# Band gaps of crystals that contain oxygen

Calculations with PBEsol in VASP supply the band gaps of 9 crystals that contain oxygen, which the following table sets side by side. A prior relaxation with PBE fixes the crystal structures used here. We take the mean atomic mass straight from each formula rather than from the calculations.

```
crystal	structure	mean atomic mass (u)	band gap (eV)
SrCaHf2O6	Pmm2	58	3.61
LuYAl2O6	P4/mmm	41	2.88
ScBiO3	R3m	60	2.77
Sr4TaNbAl2O12	I4/mmm	44	0.75
MnNiO3	R-3	32	0.65
Ca2NbBiO6	P4/mmm	48	0.00
PdPbO2	Imma	86	0.00
CdSnO3	Cm	56	0.00
Al3Fe3Se4O4	R3m	45	0.00
```

This set of crystals reveals no clear connection between the mean atomic mass and the band gap.